## The density, lattice parameter c, formation energy and volume per atom of crystals of space group Imma that contain nitrogen from calculation

The table lists the density, lattice parameter c, formation energy and volume per atom of 7 crystals of space group Imma that contain nitrogen. I calculated all values with PBEsol in Quantum ESPRESSO 7.5.

```
crystal    density (g/cm³)  c (Å)  formation energy (eV/atom)  volume per atom (Å³)
TiCrN2                5.97  5.805                       -1.26                   8.9
ScAlN2                4.22  6.053                       -1.62                   9.8
TiNbN2                7.06  6.086                       -1.59                   9.9
ScAl2InN4             5.56  8.619                       -1.07                  10.1
ScGaN2                5.72  6.150                       -1.08                  10.4
HfNbN2               11.37  6.277                       -1.59                  10.9
ZrNbN2                7.92  6.311                       -1.59                  11.1
```

The largest volume per atom in the table belongs to ZrNbN2 (11.1 Å³), the smallest to TiCrN2 (8.9 Å³). Crystals with a larger lattice parameter c mostly have a larger volume per atom as well.

Against this trend, ScAl2InN4 has a volume per atom of 10.1 Å³, which is smaller than the 10.9 Å³ of HfNbN2, although its lattice parameter c of 8.619 Å is larger than the 6.277 Å of HfNbN2. Along TiNbN2 9.9 Å³, ZrNbN2 11.1 Å³, HfNbN2 10.9 Å³, where one element moves down its group, the volume per atom follows no steady trend.